With PBE in the unnamed code, the refractive index and formation energy were calculated for 13 crystals of three elements. The table collects the results.

| crystal | structure | long-wavelength refractive index | formation energy (eV/atom) |
|---|---|---|---|
| LiAgF2 | R-3m | 1.96 | -1.954 |
| ZrPtSn | half-Heusler | 4.18 | -1.026 |
| K2PtF6 | P-3m1 | 1.52 | -2.157 |
| Na3VO4 | I-42m | 1.63 | -2.154 |
| Ti3Si3N8 | P-6 | 2.55 | -1.102 |
| ZrSi2N4 | Pm | 2.40 | -0.966 |
| BPO4 | I-4 | 1.61 | -2.282 |
| TaCu3S4 | P-43m | 2.46 | -0.629 |
| Ge3SnF8 | C2 | 1.70 | -2.141 |
| Tl2SnF6 | P-3m1 | 1.68 | -2.249 |
| KYS2 | R-3m | 2.18 | -1.920 |
| Si2GeN4 | Pm | 2.13 | -0.682 |
| NbCu3Se4 | P-43m | 2.71 | -0.527 |

As a tendency, formation energy and refractive index rise together. Entries with a higher formation energy generally show a higher refractive index. One exception is TaCu3S4: its formation energy is higher than that of ZrPtSn (-0.629 eV/atom against -1.026 eV/atom), yet its refractive index is lower, at 2.46 against 4.18.

At the top end of the refractive index range stands ZrPtSn with 4.18. The bottom end is K2PtF6 with 1.52. The 4 crystals that contain fluorine have a mean refractive index of 1.71. For the others, the mean is 2.43.